### Computed elastic constant C11 and elastic constant C13 of crystals that contain oxygen

Let's start with the table. It holds the elastic constant C11 and elastic constant C13 of 10 crystals that contain oxygen, all computed with MACE-MPA-0 in MACE.

| crystal | C11 (GPa) | C13 (GPa) |
|---|---|---|
| Ba2HfTaO6 (P4/mmm) | 292 | 91 |
| TiRuPb2O6 (P4/mmm) | 264 | 134 |
| TiO2 (I4_1/amd) | 287 | 137 |
| Mg4GeSnO8 (P3m1) | 141 | 56 |
| Y6MoO12 (R-3) | 209 | 87 |
| HfSiGeSnO8 (I-4m2) | 349 | 137 |
| AlFe2BiO6 (R3) | 262 | 99 |
| KBiO2 (R-3m) | 128 | 38 |
| MgCd2CuO4 (P3m1) | 125 | 70 |
| SrNb2PbO6 (P4/mmm) | 306 | 110 |

The elastic constant C11 spans from 125 GPa for MgCd2CuO4 up to 349 GPa for HfSiGeSnO8. If you sort by elastic constant C13, the elastic constant C11 tends to climb along with it. It is a tendency, not a strict rule. One pair that breaks the pattern is TiRuPb2O6 and Ba2HfTaO6. The elastic constant C13 of TiRuPb2O6 is 134 GPa and that of Ba2HfTaO6 is 91 GPa, yet the elastic constant C11 of TiRuPb2O6, 264 GPa, is lower than the 292 GPa of Ba2HfTaO6.